**Table of maximum shift of a host atom and outward shift of the neighbours for silicon vacancies in crystals that contain lead**

For each of 6 silicon vacancies in crystals that contain lead, the table gives maximum shift of a host atom and outward shift of the neighbours. Values are results of PBEsol calculations carried out with VASP.

| crystal | crystal structure | defect | max. shift of a host atom (Å) | mean outward shift of neighbours (Å) |
|---|---|---|---|---|
| Si2Pb | P3m1 | Si vacancy (site 6 of 8), cell of 35 atoms | 0.7 | -0.742 |
| Ru4SiPb3 | R3 | Si vacancy, cell of 31 atoms | 0.3 | 0.039 |
| SiPb3C2 | – | Si vacancy, sheet, cell of 23 atoms | 2.1 | 0.115 |
| SiPbC2 | P3m1 | Si vacancy (site 1 of 2), cell of 31 atoms | 0.4 | 0.225 |
| Si5PbC6 | Cm | Si vacancy (site 4 of 5), cell of 23 atoms | 1.1 | 0.227 |
| Si4PbC5 | I-4 | Si vacancy, cell of 29 atoms | 0.3 | 0.231 |

At the upper end of the outward shift of the neighbours range is the Si vacancy in Si4PbC5 with 0.231 Å. At the lower end is the Si vacancy in Si2Pb with -0.742 Å. Within this set, the outward shift of the neighbours does not follow the maximum shift of a host atom in any evident way.